Computed band gap and electron affinity of films with (010) faces

We calculated the band gap and electron affinity of 8 films with (010) faces with SCAN. The calculations were run in GPAW, and the results are collected in the table below. The crystal structures were relaxed beforehand with PBEsol, a different method from the one used for the values here.

| crystal | crystal structure | film | band gap (eV) | electron affinity (eV) |
|---|---|---|---|---|
| Al3As2P(010) | Cc | 6.0 Å | 0.4 | 5.2 |
| Al3Ga2As3P2(010) | Cm | 5.9 Å | 0.5 | 5.1 |
| Si3Ge4C(010) | Cm | 9.4 Å | 0.3 | 4.7 |
| AlH3(010) | Pnnm | 11.0 Å | 3.4 | 3.2 |
| AlGaB2N4(010) | Cm | 7.1 Å | 2.4 | 3.1 |
| NaAgH2F4(010) | C2/m | 8.8 Å | 3.1 | 2.9 |
| Sr2Ca2H7Br(010) | – | 14 Å, Br at the surface | 3.6 | 2.5 |
| Li5BrCl4(010) | Immm | 10.3 Å | 5.7 | 0.8 |

Of the crystals listed, Li5BrCl4(010) has the largest band gap, at 5.7 eV, and Si3Ge4C(010) has the smallest band gap, at 0.3 eV. Broadly, the band gap moves against the electron affinity: a larger electron affinity mostly goes with a smaller band gap. Al3As2P(010) and Si3Ge4C(010) show an exception. The electron affinity is larger for Al3As2P(010) (5.2 eV, against 4.7 eV for Si3Ge4C(010)), yet the band gap of Al3As2P(010) is larger: 0.4 eV against 0.3 eV.